## Density and mean nearest-neighbour distance of crystals of space group P4/mmm

The table lists the density and mean nearest-neighbour distance of 10 crystals of space group P4/mmm, as calculated with r2SCAN in the unnamed code.

```
crystal	density (g/cm³)	mean nearest-neighbour distance (Å)
SnPb3Te2S2	7.2	3.102
AlInSe2	5.4	2.827
Al7Ga	3.3	2.813
InCu2Ag	9.5	2.734
LiCdPd5Pt	11.7	2.724
BaSnSO2	6.0	2.366
Ba3TaPb2O9	8.1	2.248
NaMg2Ta3O10	5.8	2.035
WTeO6	6.3	1.886
Re3MoO12	6.6	1.866
```

No systematic connection between the density and the mean nearest-neighbour distance can be made out from the values listed. The largest mean nearest-neighbour distance in the table is found for SnPb3Te2S2 (3.102 Å), the smallest for Re3MoO12 (1.866 Å).